## Band gaps calculated for crystals that contain tellurium

Calculations with HSEsol, run in VASP, gave the band gaps of 16 crystals that contain tellurium, which are listed in the table. Structural relaxation had been carried out earlier with r2SCAN, and the relaxed structures were used as given. Unlike the other columns, the mean atomic mass did not come from the calculations. It followed directly from the formula.

```
crystal        structure  band gap (eV)  mean atomic mass (u)
PbTe           rock salt           1.12                167.40
CdPb3Te4            Imma           0.42                155.55
Pb2TeSe           P4/mmm           0.53                155.24
CdPb2Te3           P-3m1           0.47                151.60
Pb5Te2SeS2          I4mm           0.87                143.43
BaTe           rock salt           2.24                132.47
Sn4PbTe5          I4/mmm           0.33                132.00
CdTe         zinc blende           1.32                120.00
ZnHgTeSe             R3m           0.49                118.14
GeBi2Te2S2          Imm2           0.00                115.70
Mg3Hg2Te5          I-4m2           1.31                111.21
Cd7Te5SeS             Cm           1.17                109.71
FeTe2               Pnnm           1.09                103.68
Cd8TeSe7            C2/m           0.00                 98.73
ScGeBiTe2S2         Imm2           0.00                 92.27
NaLiTe2         P6_3/mmc           0.64                 71.28
```

No clear connection between the band gap and the mean atomic mass was found in this set.

We did not determine whether every crystal in the list can be made. Some of them exist only on paper, and calculations of this kind do not decide the question.